Crystals of space group C2/m: mean nearest-neighbour distance and density from calculations

For 12 crystals of space group C2/m we calculated the mean nearest-neighbour distance and density with PBEsol in VASP 6.6.1, and the table collects the results. The mean atomic mass is not a calculated result. It follows directly from the formula.

| crystal | mean nearest-neighbour distance (Å) | density (g/cm³) | mean atomic mass (u) |
|---|---|---|---|
| InAu2 | 2.80 | 15.02 | 169.6 |
| Cu3AuSn4 | 2.59 | 9.24 | 107.8 |
| Cd2TeS | 2.73 | 6.80 | 96.1 |
| Se | 2.67 | 6.00 | 79.0 |
| TaSN | 2.07 | 6.71 | 75.7 |
| Nb8CN7 | 2.19 | 8.46 | 53.3 |
| K2MgHfO4 | 2.24 | 5.36 | 43.1 |
| V2NiS4 | 2.30 | 4.88 | 41.3 |
| Al2Cu | 2.62 | 4.55 | 39.2 |
| Sc3Al3In2N8 | 2.11 | 5.47 | 34.8 |
| ZrTi5N6 | 2.09 | 5.87 | 34.6 |
| NaLiTi2O4 | 2.08 | 4.06 | 23.7 |

The mean nearest-neighbour distance is largest for InAu2 (2.80 Å) and smallest for TaSN (2.07 Å). Roughly speaking, the crystals that have the larger mean nearest-neighbour distance are also the ones with the higher mean atomic mass, though there are exceptions. Not every pair fits. For Al2Cu the mean nearest-neighbour distance is 2.62 Å and for TaSN it is 2.07 Å, so Al2Cu is ahead there. Its mean atomic mass, however, is lower: 39.2 u for Al2Cu, 75.7 u for TaSN.